## Calculation results for point defects in crystals that contain niobium, maximum gap near the Fermi level, maximum shift of a host atom and outward shift of the neighbours

Calculations with PBE in the unnamed code gave the maximum gap near the Fermi level, maximum shift of a host atom and outward shift of the neighbours of 10 point defects in crystals that contain niobium. These values are collected in the table.

| crystal | crystal structure | defect | max. gap near the Fermi level (eV) | max. shift of a host atom (Å) | mean outward shift of neighbours (Å) |
|---|---|---|---|---|---|
| TaNb2BiO10 | Amm2 | O vacancy (site 2 of 6), cell of 27 atoms | 1.6 | 0.66 | 0.1 |
| Lu2TaNbO8 | P2 | O vacancy (site 4 of 4), cell of 23 atoms | 2.6 | 0.21 | -0.1 |
| TaNbP2O10 | P4mm | Ta-on-P antisite, cell of 28 atoms | 3.2 | 0.33 | 0.3 |
| NbCu3Se3S | R3m | Nb vacancy, cell of 31 atoms | 0.9 | 0.18 | -0.1 |
| NbPO5 | P4/nmm | Nb vacancy, cell of 27 atoms | 2.3 | 0.55 | 0.2 |
| K2TaNbO6 | P4/mmm | O vacancy (next to 2 Nb), cell of 39 atoms | 2.0 | 0.21 | 0.2 |
| Ba3Nb2ZnO9 | P-3m1 | O vacancy (next to 1 Nb and 1 Zn), cell of 29 atoms | 1.2 | 0.69 | -0.3 |
| Sc2TaNbO8 | P2 | O vacancy (site 3 of 4), cell of 23 atoms | 2.9 | 0.08 | 0.0 |
| NbReMoS6 | – | S vacancy (next to 2 Mo and 1 Nb), sheet, cell of 26 atoms | 0.9 | 0.07 | 0.0 |
| ScNbPb2O6 | Amm2 | Pb vacancy, cell of 29 atoms | 2.8 | 0.41 | 0.3 |

The maximum shift of a host atom and the outward shift of the neighbours are not clearly related here. For the O vacancy in Ba3Nb2ZnO9, the maximum shift of a host atom is 0.69 Å. No other crystal here reaches that. At the other end stands the S vacancy in NbReMoS6, with 0.07 Å.